The following table gives calculated values of density, volume per atom and density of states near the Fermi level for 9 crystals of two elements. All calculations used PBEsol and were run in SIESTA 5.4.2.

```
crystal              density (g/cm³)  volume per atom (Å³)  DOS within 0.2 eV of the Fermi level (states/eV per atom)
Zn3P2 (Pn-3m)                    4.7                 18.29                                                      0.135
AsS (rock salt)                  4.7                 18.90                                                      0.595
InSi (rock salt)                 5.4                 21.80                                                      0.483
BaSb2 (P6/mmm)                   6.0                 35.15                                                      0.530
ZrZn2 (cubic Laves)              7.7                 15.96                                                      1.217
InCu (WC type)                   8.6                 17.20                                                      0.296
Ta2F (Fmmm)                     13.5                 15.64                                                      0.578
NiAu (WC type)                  15.0                 14.18                                                      1.400
TaW2 (P-3m1)                    18.7                 16.22                                                      0.423
```

The largest volume per atom in the table belongs to BaSb2, with 35.15 Å³. The smallest belongs to NiAu, with 14.18 Å³. As a rule, though not without exception, a crystal with a larger volume per atom has a lower density. An exception: BaSb2 has a larger volume per atom than Zn3P2 (35.15 Å³ and 18.29 Å³), but the density of BaSb2, 6.0 g/cm³, is higher than that of Zn3P2, 4.7 g/cm³. Why is BaSb2 denser than Zn3P2 despite its larger volume per atom? Its atoms are heavier on average (126.95 u against 51.62 u), and density is mean atomic mass over volume per atom. With volume per atom values of 15.96 Å³ and 16.22 Å³, ZrZn2 and TaW2 are almost equal in this respect. Their densities, 7.7 g/cm³ and 18.7 g/cm³, differ clearly.